## Density of states near the Fermi level and Fermi velocity of crystals that contain nickel

What follows is a table of density of states near the Fermi level and Fermi velocity for 10 crystals that contain nickel, computed with revTPSS in VASP 6.6.1. For the structures themselves, a prior relaxation with PBEsol was used. Mean atomic mass in the table comes from the formula, not from the calculations.

```
crystal	structure	mean atomic mass (u)	DOS within 0.2 eV of the Fermi level (states/eV per atom)	mean Fermi velocity (×10⁵ m/s)
MnInNiAu	F-43m	106.36	0.53	6.247
MnInNiPt	F-43m	105.88	0.58	5.602
NbNi3	I4/mmm	67.25	0.41	4.094
FeCo2Ni	P4/mmm	58.10	0.81	3.434
Fe2NiSi	F-43m	49.62	0.77	3.263
NiPd	R-3m	82.56	1.30	3.154
Co2NiRu	Cmmm	69.41	1.33	2.917
MnFeCoNi	Pmmm	57.10	1.23	2.784
Ni3Au	Pmmm	93.26	1.26	2.339
Ti2NiSi	I-4m2	45.63	0.95	2.162
```

- Of all entries, Co2NiRu shows the highest density of states near the Fermi level, 1.33 states/eV per atom, and NbNi3 the lowest, 0.41 states/eV per atom.
- Crystals with a higher density of states near the Fermi level mostly have a lower Fermi velocity, though not in every case.
- An exception shows up with NiPd, whose density of states near the Fermi level of 1.30 states/eV per atom is higher than that of Ti2NiSi (0.95 states/eV per atom). Its Fermi velocity, 3.154 ×10⁵ m/s, is nonetheless higher than the 2.162 ×10⁵ m/s of Ti2NiSi.